I calculated the lattice parameter c, maximum zone-centre phonon frequency without LO shift, mean nearest-neighbour distance and minimum optical phonon frequency of 9 crystals with the hcp structure with SevenNet-l3i5, using SevenNet, and the values are collected below.

| crystal | c (Å) | max. phonon at Γ, no LO shift (cm⁻¹) | mean nearest-neighbour distance (Å) | min. optical phonon at Γ (cm⁻¹) |
|---|---|---|---|---|
| Li | 4.9612 | 269 | 3.04 | 92 |
| Ag | 4.8131 | 150 | 2.94 | 64 |
| Ti | 4.6214 | 111 | 2.87 | 89 |
| Ta | 5.3307 | 115 | 2.86 | 50 |
| Pd | 4.5917 | 191 | 2.79 | 84 |
| Os | 4.3422 | 193 | 2.69 | 118 |
| Cu | 4.1763 | 269 | 2.55 | 99 |
| Ni | 4.0527 | 293 | 2.48 | 142 |
| Co | 4.0012 | 235 | 2.47 | 128 |

Of all entries, Ni shows the highest minimum optical phonon frequency, at 142 cm⁻¹, while the lowest minimum optical phonon frequency belongs to Ta, at 50 cm⁻¹. Broadly, the lattice parameter c falls as the minimum optical phonon frequency rises across the table, though not in every case. Compared with Pd, Li has a higher minimum optical phonon frequency (92 cm⁻¹ against 84 cm⁻¹) and still a lattice parameter c that is larger (4.9612 Å against 4.5917 Å).